### Computed bulk modulus, elastic constant C11 and effective electron mass of crystals of three elements

Each of the 9 crystals of three elements in the table has been treated with PBEsol in VASP 6.6.1, and the bulk modulus, elastic constant C11 and effective electron mass given there are the results of these calculations.

| crystal | bulk modulus (GPa) | C11 (GPa) | electron mass (mₑ) |
|---|---|---|---|
| Al2PbTe4 (I422) | 32.4 | 42 | 0.16 |
| K2ZnH4 (I4/mmm) | 24.6 | 52 | 0.36 |
| BaNaP (P-62m) | 36.5 | 62 | 0.31 |
| AlPO4 (I-4) | 18.7 | 64 | 0.56 |
| Zn2PI (P3m1) | 32.9 | 98 | 0.18 |
| CaZn3O4 (R-3m) | 163.5 | 255 | 0.24 |
| InAlN2 (R3m) | 161.9 | 278 | 0.13 |
| TiFeTe (half-Heusler) | 161.6 | 300 | 0.67 |
| TiSi3C4 (P-4m2) | 204.5 | 430 | 0.37 |

Crystals with a higher elastic constant C11 tend to have a higher bulk modulus as well. A comparison of AlPO4 with Al2PbTe4 runs the other way. With 64 GPa against 42 GPa, the elastic constant C11 of AlPO4 is higher, while its bulk modulus, 18.7 GPa against 32.4 GPa, is lower.